## Calculated minimum direct gaps of crystals of space group R3m

We calculate minimum direct gaps for 6 crystals of space group R3m with LAK, using VASP 6.6.1, and list them below. These calculations use structures relaxed earlier with r2SCAN. The formula alone fixes the mean atomic mass, so no calculation enters that column.

```
crystal      mean atomic mass (u)  minimum direct gap (eV)
GaB4N5                       18.3                      3.7
CsAlBr2Cl2                   65.1                      2.5
MgZnTe2                      86.2                      2.2
Zn6CdTe4Se3                  89.4                      0.8
YNbNi2Sn2                    89.4                      1.0
AlIn4Sb5                    109.5                      0.6
```

Across the table, minimum direct gaps and mean atomic masses mostly move in opposite directions.